## A data brief on crystals of space group P3m1: longitudinal speed of sound and transverse speed of sound

We calculated the longitudinal speed of sound and transverse speed of sound of 9 crystals of space group P3m1 with SevenNet-0, using SevenNet 0.13.0. The results are summarized in the table. The column for mean atomic mass needs no calculation, since the formula determines it.

\begin{tabular}{lrrr}
\hline
crystal & longitudinal speed of sound (km/s) & mean atomic mass (u) & transverse speed of sound (km/s) \\
\hline
VMo7N8 & 7.795 & 52.17 & 3.9 \\
In2CO & 4.990 & 64.41 & 2.4 \\
Al3CuPt & 4.747 & 67.91 & 2.0 \\
Zn7HgTe2S6 & 4.131 & 69.11 & 2.0 \\
ZrHfTaN3 & 5.876 & 82.11 & 2.6 \\
Zn5PbSe6 & 3.545 & 83.99 & 1.6 \\
TaNbC & 5.359 & 95.29 & 2.4 \\
CoNiPt & 5.050 & 104.24 & 2.4 \\
Ag2AuSn & 2.643 & 132.85 & 0.8 \\
\hline
\end{tabular}

At 7.795 km/s, the longitudinal speed of sound of VMo7N8 is the highest in the set. At the other end is Ag2AuSn, with 2.643 km/s. On the whole, the transverse speed of sound and the longitudinal speed of sound rise together: a higher transverse speed of sound mostly goes with a higher longitudinal speed of sound.